Crystals that contain copper: mean nearest-neighbour distance and density

For 18 crystals that contain copper, the mean nearest-neighbour distance and density were calculated with HSE06 in the unnamed plane-wave code, and the results are collected below.

```
crystal	structure	mean nearest-neighbour distance (Å)	density (g/cm³)
CaCu2O3	Pmmn	1.925	4.8
Cu8Se3O	F-43m	2.099	5.0
AlCuS2	R-3m	2.217	3.4
Cu2O	antifluorite	2.218	7.1
CuS	P6_3mc	2.246	4.5
TlCu2BSe4	I-4	2.248	6.4
Cu3AsSe2S2	Cmm2	2.302	5.1
Al2CuAuS4	I-4	2.303	4.7
Cu2HgSnTeSeS2	Cm	2.444	6.1
VCu3	Pmmn	2.513	8.3
CuAuSn	R-3m	2.613	10.9
Cu2AgSn3	R-3c	2.641	8.0
CuPt2	I4/mmm	2.667	17.8
Cu3Au2Sn	C2	2.682	12.5
In8CoCuPd2	I4/mmm	2.685	8.3
Cu5Au5Sn2	P2	2.727	13.3
InCuSn	R-3m	2.749	7.6
In4CuPd	P4/mmm	2.753	8.1
```

At 2.753 Å, the mean nearest-neighbour distance of In4CuPd is the largest in the table. At the other end stands CaCu2O3, whose mean nearest-neighbour distance of 1.925 Å is the smallest. The mean nearest-neighbour distance and the density largely go together: a larger mean nearest-neighbour distance usually comes with a higher density. One exception is InCuSn, which has a larger mean nearest-neighbour distance than CuAuSn (2.749 Å against 2.613 Å) but a lower density (7.6 g/cm³ against 10.9 g/cm³). The comparison of In4CuPd and CuPt2 gives one more exception, because In4CuPd has the larger mean nearest-neighbour distance (2.753 Å against 2.667 Å) and still a density that is lower, namely 8.1 g/cm³ for In4CuPd compared with 17.8 g/cm³ for CuPt2. Although the mean nearest-neighbour distance of Cu2AgSn3 (2.641 Å) is close to that of CuPt2 (2.667 Å), their densities differ clearly: 8.0 g/cm³ against 17.8 g/cm³.